The table lists the mean nearest-neighbour distance, work function and density of states near the Fermi level of 12 films that contain sulfur. All values were calculated with LDA in CP2K.

| crystal | crystal structure | film | mean nearest-neighbour distance (Å) | work function (eV) | DOS within 0.2 eV of the Fermi level (states/eV per atom) |
|---|---|---|---|---|---|
| Sc3Pb2S5(110) | – | 9 Å, Pb at the surface | 2.58 | 3.40 | 0.386 |
| La2Sc3S5(110) | – | 9 Å, La at the surface | 2.56 | 2.64 | 0.723 |
| Sc3In2S5(110) | – | 9 Å, In at the surface | 2.56 | 3.93 | 0.318 |
| Ni4Te3S(10-10) | – | 14 Å, S at the surface | 2.51 | 5.33 | 0.684 |
| ScS(110) | – | 9 Å, Sc at the surface | 2.49 | 3.29 | 0.687 |
| TlNi2TeS(101) | – | 7 Å, Te at the surface | 2.35 | 4.49 | 1.017 |
| TiMo2S4(010) | C2/m | 4.7 Å | 2.32 | 4.83 | 0.448 |
| TlNi2S2(101) | – | 7 Å, S at the surface | 2.27 | 4.94 | 0.960 |
| CoSbS(100) | Pmn2_1 | 9.1 Å | 2.22 | 4.95 | 0.723 |
| NiS(11-20) | R3m | 18.8 Å | 2.17 | 5.22 | 0.430 |
| CuS2(001) | Pa-3 | 8.6 Å | 2.13 | 5.23 | 0.574 |
| Al2CS(11-20) | R3m | 8.5 Å | 1.94 | 3.95 | 0.240 |

At 1.017 states/eV per atom, the density of states near the Fermi level of TlNi2TeS(101) is the highest in the set. The density of states near the Fermi level of Al2CS(11-20) is the lowest, at 0.240 states/eV per atom. The density of states near the Fermi level and the work function show no clear relation in this table. Ni4Te3S(10-10) and ScS(110) have nearly the same density of states near the Fermi level, 0.684 states/eV per atom and 0.687 states/eV per atom. Their work functions differ clearly, 5.33 eV against 3.29 eV. Crystals that contain nickel (4 of them) have a mean density of states near the Fermi level of 0.773 states/eV per atom, compared with 0.512 states/eV per atom for the others.